Gallium-doped crystals that contain silicon compared by substitution energy and change in volume per atom

Below are the substitution energy and change in volume per atom of 12 gallium-doped crystals that contain silicon. The values are results of PET-MAD-S 1.6 calculations carried out with UPET.

| crystal | crystal structure | defect | substitution energy (eV) | change in volume (%) |
|---|---|---|---|---|
| PdPtSiGe | P2_1/m | Ga-doped, cell of 32 atoms | -0.69 | -0.265 |
| SiSnC2 | I-42d | Ga-doped, cell of 32 atoms | -0.43 | -1.312 |
| Si2Ge3C | Cm | Ga-doped, cell of 36 atoms | -0.35 | -0.208 |
| SiGe6 | C2/m | Ga-doped, cell of 28 atoms | -0.21 | -0.088 |
| SiGe2 | Pm | Ga-doped, cell of 24 atoms | -0.11 | 0.623 |
| MoSi2 | P6_222 | Ga-doped, cell of 27 atoms | 0.06 | 0.731 |
| CaSi | Cmcm | Ga-doped, cell of 32 atoms | 0.08 | 0.672 |
| SiGe | Pm | Ga-doped, cell of 24 atoms | 0.12 | 0.716 |
| SnGeSiC | R3m | Ga-doped, cell of 32 atoms | 0.37 | -0.070 |
| Si3Ge3N8 | Pm | Ga-doped, cell of 28 atoms | 0.68 | 0.767 |
| Cr3Si | Pm-3n | Ga-doped, cell of 32 atoms | 1.16 | 0.593 |
| WSi2 | I4/mmm | Ga-doped, cell of 27 atoms | 4.37 | 1.793 |

Of all crystals in the table, Ga-doped WSi2 has the highest substitution energy, at 4.37 eV. Ga-doped PdPtSiGe has the lowest, at -0.69 eV. For most crystals in the table, a higher substitution energy corresponds to a larger change in volume per atom. The trend is broken by Ga-doped Cr3Si and Ga-doped MoSi2. With 1.16 eV, Ga-doped Cr3Si has a higher substitution energy than Ga-doped MoSi2 with 0.06 eV, but the change in volume per atom of Ga-doped Cr3Si (0.593 %) is smaller than that of Ga-doped MoSi2 (0.731 %). All defects are taken as neutral. Their energies refer to atoms exchanged with the pure elements.